## Computed formation energy, band gap and volume per atom for crystals that contain sodium

The table lists the formation energy, band gap and volume per atom of 8 crystals that contain sodium, as calculated with LDA in GPAW.

| crystal | structure | formation energy (eV/atom) | band gap (eV) | volume per atom (Å³) |
|---|---|---|---|---|
| Cs4Ba3Na5 | Amm2 | 0.09 | 0.00 | 55.71 |
| Na3HI2 | P4/mmm | -1.00 | 3.56 | 29.50 |
| Na3Pb2 | C2/m | -0.15 | 0.00 | 28.47 |
| Na2Au2TeSe | P4mm | -0.42 | 0.00 | 21.88 |
| NaAg2PS4 | P-42c | -0.44 | 1.28 | 20.99 |
| NaAu2 | cubic Laves | -0.34 | 0.00 | 19.41 |
| NaLiCu2Se2 | P4mm | -0.63 | 0.38 | 16.49 |
| NaF | zinc blende | -2.73 | 5.49 | 15.39 |

In general, the band gap is smaller where the formation energy is higher. Not all crystals follow this pattern. For NaAg2PS4, the formation energy is -0.44 eV/atom and thus higher than the -0.63 eV/atom of NaLiCu2Se2, while the band gap of NaAg2PS4 (1.28 eV) is larger than that of NaLiCu2Se2 (0.38 eV).